Crystals of space group P3m1: calculated mean nearest-neighbour distance and density

We calculated the mean nearest-neighbour distance and density of 9 crystals of space group P3m1 at the PBE level with ABINIT 10.8.3. The values are listed in the table below. The mean atomic mass requires no calculation, being determined by the composition of each crystal.

```json
[
  {"crystal": "YAl2N3", "mean nearest-neighbour distance (Å)": 1.96, "density (g/cm³)": 3.93, "mean atomic mass (u)": 30.8},
  {"crystal": "AlBAs2", "mean nearest-neighbour distance (Å)": 2.22, "density (g/cm³)": 4.20, "mean atomic mass (u)": 46.9},
  {"crystal": "YScO3", "mean nearest-neighbour distance (Å)": 2.17, "density (g/cm³)": 4.81, "mean atomic mass (u)": 36.4},
  {"crystal": "Al3In2BN6", "mean nearest-neighbour distance (Å)": 1.85, "density (g/cm³)": 4.84, "mean atomic mass (u)": 33.8},
  {"crystal": "GaBAs2", "mean nearest-neighbour distance (Å)": 2.22, "density (g/cm³)": 5.15, "mean atomic mass (u)": 57.6},
  {"crystal": "SiSn7", "mean nearest-neighbour distance (Å)": 2.78, "density (g/cm³)": 5.16, "mean atomic mass (u)": 107.4},
  {"crystal": "InBAs2", "mean nearest-neighbour distance (Å)": 2.29, "density (g/cm³)": 5.42, "mean atomic mass (u)": 68.9},
  {"crystal": "Ga2InN3", "mean nearest-neighbour distance (Å)": 2.01, "density (g/cm³)": 6.22, "mean atomic mass (u)": 49.4},
  {"crystal": "Ga2BiN3", "mean nearest-neighbour distance (Å)": 2.07, "density (g/cm³)": 7.48, "mean atomic mass (u)": 65.1}
]
```

Crystals with a larger mean nearest-neighbour distance generally also have a higher mean atomic mass, although the trend is not without exceptions. A comparison of AlBAs2 and Ga2BiN3 runs against this tendency. AlBAs2 has the larger mean nearest-neighbour distance of the two (2.22 Å against 2.07 Å), while its mean atomic mass (46.9 u) is lower than that of Ga2BiN3 (65.1 u). Another such case involves YScO3 and Ga2InN3. Here YScO3 has the larger mean nearest-neighbour distance (2.17 Å versus 2.01 Å), whereas its mean atomic mass (36.4 u) is lower than that of Ga2InN3 (49.4 u).